Summary of computed density, volume per atom and band gap for crystals of space group I-42m that contain selenium

Calculations with PBE, carried out in VASP 6.6.1, gave the density, volume per atom and band gap of 13 crystals of space group I-42m that contain selenium shown in the table. The values of mean atomic mass were taken from the formulas and were not part of the computed results.

```
crystal     density (g/cm³)  mean atomic mass (u)  volume per atom (Å³)  band gap (eV)
CdHg3Se4               6.98                 128.8                  30.6            0.0
PtWSe4                 6.38                 115.8                  30.2            0.0
Cd3HgSe4               5.87                 106.7                  30.2            0.1
RbAg2SnSe4             5.21                  92.0                  29.3            0.0
Cd4Se3S                5.16                  89.8                  28.9            0.6
Zn3BeSe4               4.94                  65.1                  21.9            1.8
Zn4Se3S                4.85                  66.3                  22.7            1.3
MgCd3Se4               4.83                  84.7                  29.1            1.0
Cd4SeS3                4.81                  78.1                  27.0            0.9
Be3CdSe4               4.71                  56.9                  20.1            2.6
ZnBe3Se4               4.50                  51.0                  18.8            2.7
Zn4SeS3                4.32                  54.6                  21.0            1.8
Mg3CdSe4               3.78                  62.7                  27.5            2.0
```

A mean band gap of 2.4 eV was found for the 3 crystals that contain beryllium, against 0.8 eV for the others. On the whole, the mean atomic mass and the band gap moved in opposite directions: crystals whose mean atomic mass was higher mostly had a smaller band gap. The trend was broken by Mg3CdSe4 and Zn4SeS3: although the mean atomic mass was higher for Mg3CdSe4 (62.7 u) than for Zn4SeS3 (54.6 u), the band gap of Mg3CdSe4 was larger, at 2.0 eV against 1.8 eV. The band gaps from PBE are typically lower than those found by measurement.